**Values of mean nearest-neighbour distance and density in a set of crystals that contain sulfur**

For 7 crystals that contain sulfur, the mean nearest-neighbour distance and density were calculated with PET-MAD-S 1.6 using UPET 0.3.1, and the results are collected below. The mean atomic mass is taken from the formulas. It is not an output of the calculations.

\begin{tabular}{lrrr}
\hline
crystal & mean nearest-neighbour distance (Å) & mean atomic mass (u) & density (g/cm³) \\
\hline
Si4Se7S (C2) & 2.255 & 58.10 & 3.756 \\
ZnCd3S4 (Pm) & 2.449 & 66.36 & 4.633 \\
KBiS2 (R-3m) & 2.944 & 78.05 & 4.729 \\
MgCdSn2PbS5 (Fmm2) & 2.662 & 74.16 & 5.324 \\
ZnHg3SeS3 (Pm) & 2.466 & 105.29 & 6.933 \\
Ni3SnPbS2 (R-3m) & 2.346 & 80.87 & 7.817 \\
Ta2SnPbS4 (P-3m1) & 2.577 & 102.01 & 7.848 \\
\hline
\end{tabular}

Across the table, a higher density and a higher mean atomic mass generally occur together. MgCdSn2PbS5 runs against this trend: its density is higher than that of KBiS2 (5.324 g/cm³ against 4.729 g/cm³), yet its mean atomic mass is lower (74.16 u against 78.05 u). Density is mean atomic mass over volume per atom, so the heavier atoms of KBiS2 are more than offset by their larger volume per atom (27.404 Å³ against 23.133 Å³). For this reason KBiS2 is less dense than MgCdSn2PbS5. Ni3SnPbS2 and Ta2SnPbS4 have nearly the same density, 7.817 g/cm³ and 7.848 g/cm³, but their mean atomic mass differs clearly, 80.87 u against 102.01 u. Ta2SnPbS4 has the highest density (7.848 g/cm³) and Si4Se7S the lowest density (3.756 g/cm³).